### Calculated change in volume per atom and distance to the site's neighbours across point defects in crystals that contain gallium

The values of change in volume per atom and distance to the site's neighbours in the table come from PET-MAD-S 1.6 calculations in UPET on 10 point defects in crystals that contain gallium.

\begin{tabular}{lrrrr}
\hline
crystal & crystal structure & defect & change in volume (\%) & mean distance to neighbours (Å) \\
\hline
AlGaSbP & R3m & Sn-doped, cell of 32 atoms & 0.025 & 2.57 \\
GaSb & zinc blende & Ge-doped, cell of 32 atoms & -1.553 & 2.45 \\
GaIn2Sb2As & Cm & Mg-doped, cell of 36 atoms & 0.742 & 2.71 \\
Al5Ga3AsP7 & R3m & Sn-doped, cell of 48 atoms & 0.995 & 2.51 \\
Ga2CO & P3m1 & P-doped, cell of 36 atoms & 5.128 & 2.30 \\
Ga2In3Te3Se2 & C2/m & 16.7\% Br & 2.110 & 3.12 \\
Al2Ga3As5 & R3m & P-doped, cell of 40 atoms & -0.563 & 2.40 \\
Ga2InP3 & Cm & 11.1\% Mg, −3.6\% biaxial strain in the (11-20) plane & -0.192 & 2.42 \\
AlGa4In2Sb7 & R3m & 14.3\% Se & -1.456 & 2.65 \\
GaMo3 & Pm-3n & 25\% Zn & -0.403 & 2.76 \\
\hline
\end{tabular}

We find no clear link between the distance to the site's neighbours and the change in volume per atom in this set. The distance to the site's neighbours ranges from 2.30 Å for P-doped Ga2CO to 3.12 Å for Ga2In3Te3Se2 with 16.7% Br.